Gap between filled and empty levels and maximum atomic spin moment of point defects in crystals that contain magnesium

The values in the following table, the gap between filled and empty levels and maximum atomic spin moment of 10 point defects in crystals that contain magnesium, were obtained from PBE+D3(BJ) calculations in CP2K 2026.2. The calculations use crystal structures that had already been relaxed with another method, PBE.

```
crystal	crystal structure	defect	gap between filled and empty levels (eV)	max. spin moment of an atom (μB)
Mg3Zn2O5	R-3m	Zn vacancy, cell of 39 atoms	0.00	0.2
Mg5Zn2O7	C2/m	Zn vacancy, cell of 27 atoms	0.00	0.3
Mg4Si3SnN8	C2	Mg-on-Si antisite (site 2 of 2), cell of 32 atoms	0.00	0.4
MgO	P6_3/mmc	Mg vacancy, cell of 31 atoms	0.00	0.4
Mg2B2O5	P-1	12.5% Ga	0.06	0.7
MgZnCdO3	Imm2	Cu-doped, cell of 30 atoms	0.50	0.7
Mg2SiSnN4	I-4	Si vacancy, cell of 31 atoms	0.22	0.9
Mg2Zn3O5	R3m	20% N	0.00	1.0
MgF2	P4_2/mnm	O-doped, +1.5% biaxial strain in the (001) plane, cell of 24 atoms	1.80	1.0
CaMgF4	Cmmm	Sb-doped, cell of 24 atoms	1.18	1.0
```

Among the crystals, 6 contain oxygen. Their gap between filled and empty levels averages 0.09 eV, while that of the others averages 0.80 eV. The gap between filled and empty levels and the maximum atomic spin moment largely go together: a larger gap between filled and empty levels usually comes with a larger maximum atomic spin moment. One exception is Cu-doped MgZnCdO3, which has a larger gap between filled and empty levels than Mg2Zn3O5 with 20% N (0.50 eV against 0.00 eV) but a smaller maximum atomic spin moment (0.7 μB against 1.0 μB).